### Computed values for crystals of four elements: effective hole mass, formation energy, mean nearest-neighbour distance and effective electron mass

The table below lists the effective hole mass, formation energy, mean nearest-neighbour distance and effective electron mass of 7 crystals of four elements, all calculated with PBE in VASP.

| crystal | structure | hole mass (mₑ) | formation energy (eV/atom) | mean nearest-neighbour distance (Å) | electron mass (mₑ) |
|---|---|---|---|---|---|
| Zn6TeCN2 | Pmn2_1 | 0.3 | 0.265 | 1.9789 | 0.129 |
| AlIn3B2N6 | P31m | 0.4 | -0.049 | 1.7715 | 0.148 |
| YSc2Al2N5 | R-3m | 0.4 | -1.457 | 2.1905 | 0.316 |
| YSc3Al4N8 | R-3m | 0.5 | -1.406 | 2.1368 | 0.363 |
| TaSi2SbO8 | I-4m2 | 0.5 | -2.341 | 1.7395 | 1.098 |
| K4AgAuSb2 | C2/m | 1.2 | -0.469 | 3.1457 | 0.360 |
| Y2ScAlO6 | R3 | 2.0 | -3.343 | 2.0323 | 2.086 |

Of all the crystals in the table, Zn6TeCN2 has the highest formation energy, 0.265 eV/atom, and Y2ScAlO6 the lowest, -3.343 eV/atom. The formation energy tends to run against the effective electron mass. Crystals whose effective electron mass is larger mostly show a lower formation energy, though not in every case. The tendency does not hold for YSc3Al4N8 and YSc2Al2N5. Here the crystal with the larger effective electron mass, YSc3Al4N8 (0.363 mₑ against 0.316 mₑ), has the higher formation energy: -1.406 eV/atom against -1.457 eV/atom. It is useful to split the table. The 3 crystals that contain yttrium average -2.069 eV/atom in formation energy, while the others average -0.649 eV/atom. These calculations do not tell us whether every crystal listed can be made. Some of them have so far existed only on paper.